## Computed elastic constant C12, formation energy and elastic constant C13 across crystals of three elements

The table below lists the calculated elastic constant C12, formation energy and elastic constant C13 of 14 crystals of three elements. All values were obtained with MACE-MPA-0 in MACE.

\begin{tabular}{lrrrr}
\hline
crystal & structure & C12 (GPa) & formation energy (eV/atom) & C13 (GPa) \\
\hline
NiCu3Ru & I4mm & 113 & 0.164 & 140 \\
Al3Co3Ni2 & P4mm & 170 & -0.225 & 147 \\
Ti4NbN5 & I4/mmm & 230 & -1.614 & 105 \\
MgSiN2 & R3m & 84 & -0.881 & 62 \\
Mg3Cu8Pd & P-4m2 & 58 & -0.167 & 72 \\
Hf2NiRu & P4/mmm & 116 & -0.600 & 123 \\
ZnCdO2 & P-4m2 & 63 & -1.333 & 100 \\
MnFeSi & P6\_3/mmc & 113 & -0.349 & 45 \\
SrCaO2 & P-3m1 & 76 & -2.851 & 24 \\
ScAl2Sb3 & P-6m2 & 35 & -0.244 & 46 \\
HfTiN2 & P4/mmm & 208 & -1.780 & 142 \\
AlInBi2 & R-3m & 28 & 0.109 & 40 \\
CoIrMo2 & P3m1 & 231 & 0.102 & 127 \\
SrCd2Sb2 & P-3m1 & 32 & -0.521 & 25 \\
\hline
\end{tabular}

There is a general tendency for the elastic constant C13 to be higher in crystals whose elastic constant C12 is higher. An exception is found in MnFeSi and ZnCdO2. The elastic constant C12 is 113 GPa for MnFeSi and 63 GPa for ZnCdO2, so MnFeSi has the higher elastic constant C12, while its elastic constant C13, 45 GPa, is lower than that of ZnCdO2, 100 GPa. The same kind of deviation is seen between Ti4NbN5 and NiCu3Ru. The elastic constant C12 of Ti4NbN5 is higher than that of NiCu3Ru (230 GPa and 113 GPa), and yet the elastic constant C13 of Ti4NbN5 is lower, at 105 GPa against 140 GPa. The elastic constant C12 ranges from 28 GPa for AlInBi2 to 231 GPa for CoIrMo2. Among the entries, 3 contain nitrogen. Their mean elastic constant C12 is 174 GPa, compared with 94 GPa for the rest.